Crystals of space group C2/m: formation energy and mean nearest-neighbour distance

Here we collect the formation energy and mean nearest-neighbour distance of 8 crystals of space group C2/m. The values come from calculations with PET-OMAD-S, run in UPET 0.3.1. Unlike the other columns, the mean atomic mass is not computed. It is fixed by the formula.

| crystal | formation energy (eV/atom) | mean nearest-neighbour distance (Å) | mean atomic mass (u) |
|---|---|---|---|
| Al5InN6 | -1.030 | 2.03 | 27.8 |
| Al2Ga | 0.016 | 2.84 | 41.2 |
| K2Ag4S3 | -0.500 | 2.65 | 67.3 |
| Ba3Nb4Pb3S16 | -1.047 | 2.42 | 73.8 |
| KAg3Se2 | -0.397 | 2.72 | 86.8 |
| GaInSbAs | 0.017 | 2.82 | 95.3 |
| GeSnTe2 | -0.193 | 3.01 | 111.6 |
| Ru3Sb4 | -0.111 | 2.63 | 112.9 |

The mean nearest-neighbour distance and the formation energy tend to rise together. A larger mean nearest-neighbour distance usually goes with a higher formation energy. KAg3Se2 and Ru3Sb4 break the pattern. The mean nearest-neighbour distance is 2.72 Å for KAg3Se2 and 2.63 Å for Ru3Sb4. The formation energy is -0.397 eV/atom for KAg3Se2 and -0.111 eV/atom for Ru3Sb4, so that of KAg3Se2 is lower. The lowest formation energy belongs to Ba3Nb4Pb3S16 (-1.047 eV/atom). The highest belongs to GaInSbAs (0.017 eV/atom).